Calculated effective electron mass and band gap for crystals of four elements

Below, the effective electron mass and band gap of 9 crystals of four elements are shown. These values were obtained from PBE+U calculations in SIESTA. Relaxation of the structures was done beforehand, with PBEsol. No calculation gives the mean atomic mass. It is read from the formula.

```json
[
  {"crystal": "NaAuRe2O8", "structure": "I-4", "electron mass (mₑ)": 0.743, "mean atomic mass (u)": 60, "band gap (eV)": 1.4},
  {"crystal": "Sr2ZrTiO6", "structure": "P4/mcc", "electron mass (mₑ)": 0.774, "mean atomic mass (u)": 41, "band gap (eV)": 2.9},
  {"crystal": "Sr2ZrTiO6", "structure": "P4/mbm", "electron mass (mₑ)": 0.741, "mean atomic mass (u)": 41, "band gap (eV)": 2.4},
  {"crystal": "La4AlCuO8", "structure": "C2/m", "electron mass (mₑ)": 1.422, "mean atomic mass (u)": 55, "band gap (eV)": 1.0},
  {"crystal": "BaSrHf2O6", "structure": "I-42m", "electron mass (mₑ)": 0.632, "mean atomic mass (u)": 68, "band gap (eV)": 3.9},
  {"crystal": "BaTi2PbO6", "structure": "Amm2", "electron mass (mₑ)": 0.853, "mean atomic mass (u)": 54, "band gap (eV)": 2.7},
  {"crystal": "BaSrHf2O6", "structure": "Imm2", "electron mass (mₑ)": 0.574, "mean atomic mass (u)": 68, "band gap (eV)": 3.9},
  {"crystal": "HfSi2GeO8", "structure": "Pm", "electron mass (mₑ)": 0.666, "mean atomic mass (u)": 36, "band gap (eV)": 3.6},
  {"crystal": "TiSiSn2O8", "structure": "P3m1", "electron mass (mₑ)": 0.693, "mean atomic mass (u)": 37, "band gap (eV)": 2.9}
]
```

At the top of the range in effective electron mass stands La4AlCuO8, with 1.422 mₑ. At the bottom stands BaSrHf2O6 (Imm2), with 0.574 mₑ. When the crystals are compared, a larger effective electron mass is usually matched by a smaller band gap. Sr2ZrTiO6 (P4/mcc) is an exception. Its effective electron mass is larger than that of Sr2ZrTiO6 (P4/mbm) (0.774 mₑ against 0.741 mₑ). Yet its band gap, 2.9 eV, is larger than that of Sr2ZrTiO6 (P4/mbm), 2.4 eV. Averaged over the 3 crystals that contain hafnium, the effective electron mass is 0.624 mₑ. Averaged over the others, it is 0.871 mₑ.

Calculations of this kind do not show whether all of these crystals can be made. Some of them exist only on paper.